Below are 10 films that contain silicon. For each one the electron affinity, minimum direct gap and ionisation energy were calculated with HSE06@PBE, using GPAW. All structures were first relaxed. This was done with r2SCAN.

\begin{tabular}{lrrrrr}
\hline
crystal & crystal structure & film & electron affinity (eV) & minimum direct gap (eV) & ionisation energy (eV) \\
\hline
SnSiO4(010) & Cmmm & 16.1 Å & 5.055 & 3.48 & 8.45 \\
ZnSiAsP(010) & Cc & 11.6 Å & 4.335 & 1.75 & 5.78 \\
SiGe2(100) & C2/m & 17.8 Å, H-capped & 3.277 & 1.42 & 4.62 \\
Si5Sn(11-20) & P3m1 & 8.0 Å, H-capped & 3.248 & 1.79 & 5.04 \\
SiGe(11-20) & wurtzite & 9.9 Å, H-capped & 2.984 & 2.46 & 4.92 \\
ZnSiN2(100) & Pna2\_1 & 5.2 Å & 2.867 & 3.76 & 6.44 \\
SiSn(11-20) & wurtzite & 6.3 Å, H-capped & 2.822 & 2.93 & 5.39 \\
MgSiN2(010) & Pna2\_1 & 6.5 Å & 2.318 & 4.35 & 6.29 \\
SiC(10-10) & wurtzite & 10.7 Å, H-capped & 1.802 & 4.08 & 5.53 \\
Rb2SiF6(110) & Fm-3m & 9.2 Å & 1.234 & 8.64 & 9.88 \\
\hline
\end{tabular}

Crystals with a larger minimum direct gap mostly have a higher ionisation energy as well. The trend fails for SiGe(11-20) and ZnSiAsP(010). Their minimum direct gap values are 2.46 eV and 1.75 eV. Their ionisation energy values are 4.92 eV and 5.78 eV. The ionisation energy of SiGe(11-20) is lower, although its minimum direct gap is larger. Compare MgSiN2(010) and SnSiO4(010) as well. The minimum direct gap is 4.35 eV for MgSiN2(010) and 3.48 eV for SnSiO4(010). The larger minimum direct gap thus belongs to MgSiN2(010). Even so, the ionisation energy of MgSiN2(010) (6.29 eV) is lower than that of SnSiO4(010) (8.45 eV).